The table below lists the surface energy and mean nearest-neighbour distance of 9 films that contain sulfur, all calculated with PET-MAD-S 1.6 in UPET 0.3.1.

| crystal | crystal structure | film | surface energy (J/m²) | mean nearest-neighbour distance (Å) |
|---|---|---|---|---|
| MgCdS2(11-20) | R-3m | 15.2 Å | 0.90 | 2.5579 |
| CdPbSeS(11-20) | P3m1 | 6.1 Å | 0.37 | 2.6015 |
| Ag2S(100) | Cmcm | 7.0 Å | 0.44 | 2.4400 |
| Sn2SeS(11-20) | R-3m | 8.4 Å | 0.12 | 2.6702 |
| Fe2S3(0001) | R-3c | 6.9 Å | 1.48 | 2.1441 |
| Zn2BeS3(11-20) | P3m1 | 3.7 Å | 0.41 | 2.1325 |
| In2S3(10-11) | R-3c | 8.2 Å | 0.13 | 2.5470 |
| CoSbS(100) | Pmn2_1 | 7.2 Å | 1.14 | 2.2326 |
| SnPbTeS(100) | Pmmn | 8.7 Å | 0.22 | 2.7533 |

- Among these crystals, the largest mean nearest-neighbour distance belongs to SnPbTeS(100) (2.7533 Å) and the smallest mean nearest-neighbour distance to Zn2BeS3(11-20) (2.1325 Å).
- Where the surface energy is higher, the mean nearest-neighbour distance is mostly smaller.
- MgCdS2(11-20) and Zn2BeS3(11-20) run against this tendency: the surface energy of MgCdS2(11-20) is higher (0.90 J/m² against 0.41 J/m²), yet its mean nearest-neighbour distance is larger (2.5579 Å against 2.1325 Å).